Crystals of space group I4/m and their calculated maximum atomic spin moment and formation energy

Calculated maximum atomic spin moment and formation energy for 9 crystals of space group I4/m are given in the table. The calculations used PBEsol as implemented in VASP. Note that the mean atomic mass column comes from the chemical formula, not from the calculations.

```
crystal       max. spin moment of an atom (μB)  formation energy (eV/atom)  mean atomic mass (u)
Sr2FeTeO6                                  3.6                     -2.0311                    45
Sr2MnSnO6                                  2.7                     -2.3412                    44
Zr4CrN5                                    2.6                     -1.6309                    49
Hf4CrN5                                    2.0                     -1.6714                    84
MnCrFe8Si2B4                               1.9                     -0.4093                    41
CoAu4                                      1.8                      0.1516                   169
Ti4CrN5                                    1.8                     -1.6698                    31
CoCu4                                      1.4                      0.1318                    63
Ag4Ru                                      1.1                      0.4285                   107
```

The formation energy and the maximum atomic spin moment broadly move in opposite directions. Crystals with a higher formation energy mostly have a smaller maximum atomic spin moment. This does not hold for MnCrFe8Si2B4 and Ti4CrN5. Although the formation energy of MnCrFe8Si2B4 is higher (-0.4093 eV/atom compared with -1.6698 eV/atom), its maximum atomic spin moment is larger (1.9 μB compared with 1.8 μB). The maximum atomic spin moment ranges from 1.1 μB for Ag4Ru to 3.6 μB for Sr2FeTeO6. Going down the group in the series Ti4CrN5 1.8 μB, Zr4CrN5 2.6 μB, Hf4CrN5 2.0 μB, the maximum atomic spin moment does not change in one direction.